This exercise uses calculated data for 7 point defects in crystals that contain nickel. The table gives gap between filled and empty levels, substitution energy and change in volume per atom, obtained with r2SCAN in VASP.

```
crystal    crystal structure                      defect  gap between filled and empty levels (eV)  substitution energy (eV)  change in volume (%)
NiO                     R-3m  Ca-doped, cell of 28 atoms                                      2.18                     -3.62                   3.1
Sr2NiWO6                I4/m  Zn-doped, cell of 40 atoms                                      2.28                     -0.71                   0.6
HfNiSn          half-Heusler  Sb-doped, cell of 24 atoms                                      0.00                     -0.05                  -0.1
RbNiCl3             P6_3/mmc  Co-doped, cell of 30 atoms                                      1.75                      0.08                   0.2
Ba6Ni5O15                R32  Pt-doped, cell of 26 atoms                                      0.68                      0.74                   2.6
Ni3Pb2S2                R-3m  As-doped, cell of 28 atoms                                      0.00                      0.79                  -1.9
YNbNi2Sn2                R3m  Ca-doped, cell of 24 atoms                                      0.00                      1.21                   0.6
```

Of all the crystals, Ca-doped YNbNi2Sn2 has the highest substitution energy, with 1.21 eV. At the other end stands Ca-doped NiO, with -3.62 eV. Compare any two crystals in the table. In most cases, the one with the larger gap between filled and empty levels has the lower substitution energy. An example against the trend is Pt-doped Ba6Ni5O15 compared with Sb-doped HfNiSn. With 0.68 eV against 0.00 eV, Pt-doped Ba6Ni5O15 has the larger gap between filled and empty levels. Its substitution energy, however, is higher: 0.74 eV against -0.05 eV.

All defects here carry no charge. The energies refer to exchange of atoms with the pure elements.